The table lists distance to the site's neighbours, maximum gap near the Fermi level and change in volume per atom for 17 point defects in crystals that contain nitrogen. All values were calculated with PBEsol in VASP.

| crystal | crystal structure | defect | mean distance to neighbours (Å) | max. gap near the Fermi level (eV) | change in volume (%) |
|---|---|---|---|---|---|
| BN | wurtzite | 4.17% C | 1.58 | 4.6 | 0.60 |
| Si5GeN8 | I-4 | 10% Al | 1.88 | 3.2 | 1.46 |
| AlGaB2N4 | R3m | Ge-doped, cell of 32 atoms | 1.83 | 2.6 | −0.53 |
| ZnH8Br2N4 | C2/m | Si-doped, cell of 30 atoms | 1.49 | 2.3 | 12.17 |
| AlN | wurtzite | 25% C, −0.5% biaxial strain in the (0001) plane | 2.00 | 2.1 | 4.33 |
| Al2PN | Cm | C-doped, cell of 36 atoms | 2.04 | 2.0 | −2.57 |
| ScGaN2 | P-4m2 | 25% O | 2.11 | 1.8 | 1.51 |
| Ga3AlN4 | P3m1 | 16.7% Sn | 2.14 | 1.7 | 2.31 |
| GaAlN2 | R-3m | 6.25% C | 2.06 | 1.4 | 1.06 |
| Al3InN4 | P-43m | P-doped, cell of 32 atoms | 2.27 | 1.4 | 4.14 |
| InAlN2 | I-42d | Pb-doped, +1.2% biaxial strain in the (001) plane, cell of 32 atoms | 2.28 | 0.9 | 1.13 |
| Ga2InN3 | R3 | P-doped, cell of 24 atoms | 2.33 | 0.8 | 4.83 |
| Hf2SN2 | P6_3/mmc | P-doped, cell of 30 atoms | 2.93 | 0.8 | 0.20 |
| Y3Sc2InN6 | P2/m | Sr-doped, cell of 24 atoms | 2.52 | 0.7 | 3.95 |
| Sc5AlN6 | P2/m | 10% Mg | 2.27 | 0.3 | −0.44 |
| AlGa2N3 | Immm | 16.7% C | 2.10 | 0.3 | 2.18 |
| GaInN2 | P3m1 | 5.56% O | 2.12 | 0.2 | 0.56 |

Sorting by change in volume per atom gives no clear order in the distance to the site's neighbours. Si-doped ZnH8Br2N4 has the largest change in volume per atom in the table, 12.17 %. The smallest change in volume per atom belongs to C-doped Al2PN, with −2.57 %.